### Band gaps of crystals of two elements

The band gaps of 8 crystals of two elements were calculated with HSE06+D3(BJ), using the unnamed code, and are collected in the table. Structural relaxation preceded the calculations and was carried out with r2SCAN+D3(BJ). The mean atomic mass requires no calculation, since it is fixed by the chemical formula.

| crystal | structure | mean atomic mass (u) | band gap (eV) |
|---|---|---|---|
| HfS2 | CdI2 type | 81 | 1.9 |
| CS2 | R-3c | 25 | 3.8 |
| NbF4 | I4/mmm | 34 | 0.0 |
| W2N3 | P6_3/mmc | 82 | 0.0 |
| Te2C | R-3c | 89 | 1.5 |
| HfTe2 | CdI2 type | 145 | 0.0 |
| Se2C | R-3c | 57 | 2.9 |
| CO2 | R-3c | 15 | 8.5 |

A higher mean atomic mass generally goes with a smaller band gap in this set. The tendency does not hold for HfS2 relative to NbF4: with 81 u against 34 u, HfS2 has the higher mean atomic mass, but its band gap of 1.9 eV is larger than that of NbF4, 0.0 eV. A mean band gap of 4.2 eV is found for the 4 crystals that contain carbon, against 0.5 eV for the rest.